Calculated volume per atom and density (method r2SCAN, code VASP) are tabulated for 9 crystals that contain nitrogen.

\begin{tabular}{lrr}
\hline
crystal & volume per atom (Å³) & density (g/cm³) \\
\hline
Na2PC2N (Pmm2) & 19.462 & 1.64 \\
Al2In2PN3 (Pmm2) & 14.902 & 4.97 \\
AlIn2AsN2 (P3m1) & 17.653 & 5.64 \\
AlGaIn4N6 (Cm) & 13.844 & 6.40 \\
ZrV3N4 (Pm-3m) & 9.680 & 6.43 \\
GeSn5N8 (F-43m) & 12.664 & 7.29 \\
Zr2Nb2CN3 (R-3m) & 11.628 & 7.54 \\
TiWN (P3m1) & 12.142 & 11.20 \\
Hf2Ru3N5 (I4/mmm) & 10.578 & 11.46 \\
\hline
\end{tabular}

The largest volume per atom belongs to Na2PC2N and the smallest volume per atom to ZrV3N4. Crystals with a higher density tend to have a smaller volume per atom.

TiWN and ZrV3N4 do not follow this: TiWN has the higher density (11.20 g/cm³ against 6.43 g/cm³), but its volume per atom is larger (12.142 Å³ against 9.680 Å³). The higher density of TiWN relative to ZrV3N4 comes from its mean atomic mass (81.9 u against 37.5 u), which outweighs its larger volume per atom. AlGaIn4N6 and ZrV3N4 are close in density, at 6.40 g/cm³ and 6.43 g/cm³, yet their volume per atom differs markedly, 13.844 Å³ for AlGaIn4N6 and 9.680 Å³ for ZrV3N4. Crystals that contain indium, 3 in total, average 15.466 Å³ in volume per atom. The remaining crystals average 12.692 Å³.